The table lists the distance to the site's neighbours and density of states near the Fermi level of 11 point defects in crystals that contain nickel. All values were calculated with r2SCAN+rVV10 in the unnamed plane-wave code.

```
crystal	crystal structure	defect	mean distance to neighbours (Å)	DOS within 0.4 eV of the Fermi level (states/eV per atom)
Nb2Ni	I4/mcm	Mo-doped, cell of 24 atoms	2.962	0.982
CoNiCu2	Cm	Al-doped, cell of 24 atoms	2.515	0.655
Ni2B	I4/mcm	P-doped, cell of 24 atoms	2.206	0.595
ThNi2B2C	I4/mmm	Fe-doped, cell of 30 atoms	2.046	0.478
In2Ni3Se2	R-3m	Fe-doped, cell of 28 atoms	2.323	0.425
NiB	Cmcm	12.5% Cu	2.191	0.314
NiSi2	fluorite	Sb-doped, cell of 24 atoms	2.455	0.297
CoNi3Si2Ge2	Pm	25% Ga	2.404	0.292
AlGa8Ni6	R-3	Ge-doped, cell of 30 atoms	2.383	0.260
Al6Ni2CuPt	P3m1	Cd-doped, cell of 30 atoms	2.571	0.239
Al8NiCuMo2	P4/mmm	Cd-doped, cell of 24 atoms	2.864	0.211
```

Sorting by density of states near the Fermi level leaves the distance to the site's neighbours scattered without a visible pattern.